### Point defects in crystals that contain silicon: maximum shift of a host atom and outward shift of the neighbours

This table holds calculated maximum shift of a host atom and outward shift of the neighbours for 7 point defects in crystals that contain silicon. The method was Tersoff, and the program LAMMPS 22 Jul 2025.

| crystal | crystal structure | defect | max. shift of a host atom (Å) | mean outward shift of neighbours (Å) |
|---|---|---|---|---|
| SiC | Imm2 | Si vacancy, +2.25% biaxial strain in the (110) plane, cell of 31 atoms | 0.31 | 0.28 |
| Si3Ge | Pm | Si vacancy (site 9 of 9), cell of 23 atoms | 0.21 | 0.17 |
| Si5Ge3 | P3m1 | Si vacancy (site 3 of 5), cell of 31 atoms | 0.24 | 0.14 |
| SiGe7 | Amm2 | Ge-on-Si antisite, cell of 32 atoms | 0.03 | 0.03 |
| Si3Ge7 | R3m | Ge-on-Si antisite (site 3 of 3), cell of 40 atoms | 0.04 | 0.03 |
| SiGe | P3m1 | Ge-on-Si antisite (site 1 of 6), cell of 48 atoms | 0.04 | 0.03 |
| SiGe2 | P3m1 | Si-on-Ge antisite (next to 3 Ge and 1 Si), +4.5% biaxial strain in the (0001) plane, cell of 24 atoms | 0.04 | -0.03 |

The largest outward shift of the neighbours in the table is that of the Si vacancy in SiC, at 0.28 Å, and the smallest is that of the Si-on-Ge antisite in SiGe2, at -0.03 Å. The data show that a larger outward shift of the neighbours is usually found alongside a larger maximum shift of a host atom. Compared with the Ge-on-Si antisite in SiGe7, the Si-on-Ge antisite in SiGe2 has a larger maximum shift of a host atom, 0.04 Å against 0.03 Å. Its outward shift of the neighbours, however, is smaller: -0.03 Å against 0.03 Å.